Set out below are the change in volume per atom and distance to the site's neighbours of 10 point defects in crystals that contain cobalt. Every value was calculated with SevenNet, using SevenNet-l3i5.

| crystal | crystal structure | defect | change in volume (%) | mean distance to neighbours (Å) |
|---|---|---|---|---|
| CoIr | P4/nmm | 25% Mn | -3.55 | 2.5643 |
| FeCo | CsCl type | Li-doped, cell of 32 atoms | -1.35 | 2.4443 |
| TaNbCoRu5 | Immm | Mn-doped, cell of 32 atoms | -1.21 | 2.6482 |
| CoPtO2 | R-3m | Cu-doped, cell of 28 atoms | -0.25 | 1.9547 |
| CoRu | P3m1 | 6.25% Fe | 0.01 | 2.6187 |
| Co6WMo | P-6m2 | 8.33% Ni | 0.08 | 2.5434 |
| Ti3CoRuMo | P4mm | 8.33% Ta, +0.5% biaxial strain in the (001) plane | 0.51 | 2.7355 |
| Mn2GaTlCo4 | R-3m | Li-doped, cell of 32 atoms | 0.56 | 2.7475 |
| Al2CoNi | Cmmm | Ga-doped, +0.5% biaxial strain in the (001) plane, cell of 32 atoms | 1.55 | 2.7092 |
| Al7Co | P2/m | 14.3% Ge | 2.74 | 2.9109 |

The change in volume per atom is largest for Al7Co with 14.3% Ge, with 2.74 %, and smallest for CoIr with 25% Mn, with -3.55 %. There is a general tendency for the change in volume per atom to be larger in those crystals whose distance to the site's neighbours is larger. The tendency does not hold for CoIr with 25% Mn and Cu-doped CoPtO2. Although the distance to the site's neighbours of CoIr with 25% Mn is larger (2.5643 Å as against 1.9547 Å), its change in volume per atom of -3.55 % is smaller than the -0.25 % of Cu-doped CoPtO2. The tendency is also broken by Mn-doped TaNbCoRu5 and Co6WMo with 8.33% Ni. Of the two, Mn-doped TaNbCoRu5 has the larger distance to the site's neighbours, 2.6482 Å as against 2.5434 Å, while its change in volume per atom (-1.21 %) is nonetheless smaller than that of Co6WMo with 8.33% Ni (0.08 %).